For 9 films that contain aluminium, the density of states near the Fermi level and work function given below were calculated with PBEsol using SIESTA. The crystal structures were relaxed beforehand with r2SCAN.

| crystal | crystal structure | film | DOS within 0.2 eV of the Fermi level (states/eV per atom) | work function (eV) |
|---|---|---|---|---|
| AlCu3Pt4(100) | I4/mmm | 5.9 Å | 0.44 | 5.0 |
| Al6Ni2CuPt(11-20) | P3m1 | 8.2 Å | 0.39 | 4.6 |
| Al6CuRu2(100) | C2/m | 16.7 Å | 0.32 | 3.8 |
| Al2Pt(311) | antifluorite | 3.6 Å | 0.67 | 4.0 |
| Ti4Al3(0001) | P6_3/m | 6.7 Å | 1.25 | 4.0 |
| ZrAlNi(10-10) | P-62m | 17.8 Å | 0.64 | 3.3 |
| HfAl2(10-10) | P6_3/mmc | 9.0 Å | 0.48 | 3.6 |
| TiAlN2(11-20) | R-3m | 4.3 Å | 0.60 | 3.6 |
| Al4CuRu(100) | I422 | 5.9 Å | 0.64 | 4.2 |

Among these crystals the work function is largest for AlCu3Pt4(100) (5.0 eV) and smallest for ZrAlNi(10-10) (3.3 eV). Density of states near the Fermi level and work function are not clearly related in these crystals. Crystals that contain platinum, 3 in number, average a work function of 4.5 eV, the others 3.8 eV.